## Change in volume per atom and distance to the site's neighbours across point defects in crystals that contain lanthanum

I calculated the change in volume per atom and distance to the site's neighbours for 19 point defects in crystals that contain lanthanum with PET-OMAD-S, using UPET 0.3.1, and put the results in the table below.

| crystal | crystal structure | defect | change in volume (%) | mean distance to neighbours (Å) |
|---|---|---|---|---|
| LaTi3Si4 | Pm | 6.25% Sb | 1.3 | 2.81 |
| La2Ti2SiO9 | C2/m | Y-doped, cell of 28 atoms | -2.9 | 2.40 |
| La2Al3In | Pmm2 | 16.7% Zn | -0.4 | 2.69 |
| LaAlO3 | R-3c | Lu-doped, cell of 40 atoms | -0.6 | 2.66 |
| La5Pb3Cl | P6_3/mcm | Si-doped, cell of 36 atoms | -1.0 | 3.51 |
| RbLaGe2O6 | P4/mmm | 16.7% N | 2.2 | 1.96 |
| LaHg | P4/mmm | Zn-doped, +3% biaxial strain in the (001) plane, cell of 32 atoms | -0.8 | 3.51 |
| LaAs | rock salt | 25% Sn | 4.8 | 3.12 |
| LaScAlBiO6 | R3 | Sn-doped, cell of 40 atoms | 2.9 | 2.07 |
| LaIr2 | cubic Laves | Ca-doped, cell of 24 atoms | -0.7 | 3.17 |
| LaSi2 | I4_1/amd | In-doped, cell of 30 atoms | 1.8 | 2.57 |
| KLaO2 | R-3m | Y-doped, cell of 28 atoms | -1.3 | 2.30 |
| La2Sb | I4/mmm | Pb-doped, cell of 30 atoms | 0.4 | 3.41 |
| LaB12 | Fm-3m | 8.33% N | -2.7 | 1.70 |
| LaAu | Cmcm | 8.33% Y, −0.5% biaxial strain in the (001) plane | -1.1 | 3.09 |
| LiLaCdP2 | Pmmm | 25% Ga | -1.1 | 2.71 |
| LaRh3B | Pm-3m | 14.3% O | 0.5 | 2.17 |
| LiLaSnP2 | Pmmm | 16.7% Hf | 0.7 | 2.89 |
| LaPt5 | P6/mmm | 6.67% Cu | -1.1 | 2.63 |

As far as this table goes, the distance to the site's neighbours doesn't follow the change in volume per atom in any consistent way. Averaged over the 5 crystals that contain oxygen, the distance to the site's neighbours is 2.28 Å, compared with 2.86 Å for the others.